### Films with (100) faces: ionisation energy, band gap and mean nearest-neighbour distance

Here we look at 8 films with (100) faces. Their ionisation energy, band gap and mean nearest-neighbour distance were calculated with PBEsol in GPAW and are given in the table.

| crystal | crystal structure | film | ionisation energy (eV) | band gap (eV) | mean nearest-neighbour distance (Å) |
|---|---|---|---|---|---|
| CsLaCdN2(100) | Cmc2_1 | 3.7 Å | 2.04 | 0.66 | 2.254 |
| KMgBi(100) | – | 7 Å, K at the surface | 3.65 | 0.41 | 3.114 |
| RbLiSe(100) | P4/nmm | 20.5 Å | 3.98 | 2.16 | 2.846 |
| Ag2S(100) | Cmcm | 7.0 Å | 5.01 | 0.70 | 2.409 |
| Na2CdSnTe4(100) | I-42m | 8.2 Å | 5.57 | 1.08 | 2.902 |
| MgZn4S5(100) | I-4 | 17.1 Å | 6.05 | 1.59 | 2.276 |
| ScTaO4(100) | I-4m2 | 5.9 Å | 6.36 | 2.23 | 1.930 |
| HfO2(100) | Pca2_1 | 10.4 Å | 7.19 | 4.11 | 2.007 |

Crystals with a larger band gap mostly have a higher ionisation energy as well. RbLiSe(100) and Na2CdSnTe4(100) go against this. Although RbLiSe(100) has the larger band gap of the two, 2.16 eV against 1.08 eV, its ionisation energy is lower, 3.98 eV against 5.57 eV. Of the crystals in the table, HfO2(100) has the largest band gap, at 4.11 eV, and KMgBi(100) has the smallest band gap, at 0.41 eV.